The following table covers 11 crystals of space group Pm-3m that contain nitrogen. Their lattice parameter a and Debye temperature are not measured values but results of r2SCAN calculations that I carried out with VASP 6.6.1.

| crystal | a (Å) | elastic Debye temperature (K) |
|---|---|---|
| TlMo3N | 4.183 | 444.93 |
| TiCr3N4 | 4.192 | 904.23 |
| Ti3TlN | 4.195 | 185.03 |
| Mg3GaN | 4.251 | 559.68 |
| Ti4CN3 | 4.260 | 991.84 |
| TiGa3N4 | 4.262 | 656.13 |
| Sc3AlN | 4.412 | 664.55 |
| ZrHf3N4 | 4.531 | 543.42 |
| Hf4CN3 | 4.541 | 536.48 |
| Zr4CN3 | 4.618 | 693.92 |
| ScIn3N4 | 4.630 | 560.06 |

No clear trend links the lattice parameters a in the table to the Debye temperatures. With a lattice parameter a of 4.183 Å, TlMo3N is close to TiCr3N4 at 4.192 Å. Their Debye temperatures, 444.93 K and 904.23 K, are clearly different.